## Density of states near the Fermi level and density for a set of crystals of two elements

The density of states near the Fermi level and density in this table were calculated for 9 crystals of two elements with LDA. The calculations were run in SIESTA. The mean atomic mass follows from the formula, so it is not a calculated result.

| crystal | structure | mean atomic mass (u) | DOS within 0.2 eV of the Fermi level (states/eV per atom) | density (g/cm³) |
|---|---|---|---|---|
| Cu2Pt | I4/mmm | 107.39 | 0.35 | 14.6 |
| YZn | rock salt | 77.14 | 1.11 | 5.3 |
| Mg3Bi | Cu3Au type | 70.47 | 0.36 | 5.1 |
| NaIn | Fd-3m | 68.91 | 0.21 | 4.9 |
| Pt2P | antifluorite | 140.38 | 0.92 | 15.4 |
| PdSi2 | fluorite | 54.20 | 0.31 | 5.7 |
| ReTe2 | CdI2 type | 147.14 | 0.86 | 10.2 |
| LiZn | P4/mmm | 36.16 | 0.28 | 4.7 |
| SiS2 | P6_3/mmc | 30.74 | 0.18 | 3.0 |

- Crystals with a higher density mostly also have a higher mean atomic mass.
- For PdSi2 (density 5.7 g/cm³, mean atomic mass 54.20 u) and Mg3Bi (density 5.1 g/cm³, mean atomic mass 70.47 u), the tendency fails: the higher density belongs to PdSi2, yet its mean atomic mass is lower.
- That Mg3Bi is less dense than PdSi2 while having heavier atoms is explained by the volume per atom, which is 23.13 Å³ for Mg3Bi and 15.70 Å³ for PdSi2. Density follows directly from mass divided by volume per atom.
- The density ranges from 3.0 g/cm³ for SiS2 to 15.4 g/cm³ for Pt2P.

It is common for LDA to underestimate volumes slightly, which leads to densities that are slightly too high.